This table holds calculated bulk modulus, Young's modulus and lattice parameter a for 8 crystals of space group Cmmm that contain antimony. The method was MACE-MPA-0, and the program was MACE.

```
crystal    bulk modulus (GPa)  Young's modulus (GPa)  a (Å)
K3TaSb2O9               148.6                 254.51  5.682
MgSb2O6                 147.9                 212.39  6.590
ScSbO4                  161.0                 214.95  6.677
TaSbO4                  151.2                 140.68  7.112
Sr4BiSb                  27.2                  43.96  7.168
BiSbO4                  145.0                 151.15  7.200
BiSbS2O2                 71.4                  79.55  7.410
Ba4BiSb                  21.5                  29.75  7.471
```

A higher Young's modulus usually goes with a smaller lattice parameter a in this table. The trend fails for ScSbO4 against MgSb2O6. Young's modulus: 214.95 GPa and 212.39 GPa. Lattice parameter a: 6.677 Å and 6.590 Å. The lattice parameter a of ScSbO4 is larger despite the higher Young's modulus. The 4 crystals that contain bismuth have a mean Young's modulus of 76.10 GPa. The rest average 205.63 GPa.